## Survey of crystals of space group R3m that contain phosphorus: maximum zone-centre phonon frequency without LO shift, c-axis lattice thermal conductivity at 300 K and mean nearest-neighbour distance

For 12 crystals of space group R3m that contain phosphorus, the maximum zone-centre phonon frequency without LO shift, c-axis lattice thermal conductivity at 300 K and mean nearest-neighbour distance were calculated with r2SCAN, using the unnamed code. The table collects the results.

| crystal | max. phonon at Γ, no LO shift (cm⁻¹) | c-axis lattice thermal conductivity at 300 K (W/(m K)) | mean nearest-neighbour distance (Å) |
|---|---|---|---|
| Ga7Sb2As4P | 354.14 | 14.9 | 2.4610 |
| Ga4SbAs2P | 360.05 | 18.4 | 2.4444 |
| Al2GaIn2P5 | 460.13 | 19.0 | 2.3977 |
| Ga2In5P7 | 369.63 | 24.5 | 2.4754 |
| Ga4In3P7 | 383.22 | 27.2 | 2.3991 |
| AlGaIn2P4 | 444.38 | 27.3 | 2.4113 |
| Ga7As6P | 366.98 | 28.2 | 2.4313 |
| Al2Ga3P5 | 471.86 | 33.3 | 2.3641 |
| GaIn6P7 | 363.31 | 34.3 | 2.5123 |
| AlGa3P4 | 454.56 | 41.8 | 2.3619 |
| Al7As6P | 447.80 | 48.6 | 2.4379 |
| B7Sb2As2P3 | 796.31 | 53.4 | 2.0358 |

GaIn6P7 has the largest mean nearest-neighbour distance in the table, 2.5123 Å, and B7Sb2As2P3 has the smallest, at 2.0358 Å. As a rule, though not without exceptions, a larger mean nearest-neighbour distance goes with a lower maximum zone-centre phonon frequency without LO shift in this table. Compare Ga2In5P7 with Ga4SbAs2P: a larger mean nearest-neighbour distance for Ga2In5P7 (2.4754 Å against 2.4444 Å) comes with a higher maximum zone-centre phonon frequency without LO shift (369.63 cm⁻¹ against 360.05 cm⁻¹). Another exception: GaIn6P7 has a larger mean nearest-neighbour distance than Ga7Sb2As4P (2.5123 Å against 2.4610 Å), yet its maximum zone-centre phonon frequency without LO shift is higher, 363.31 cm⁻¹ compared with 354.14 cm⁻¹.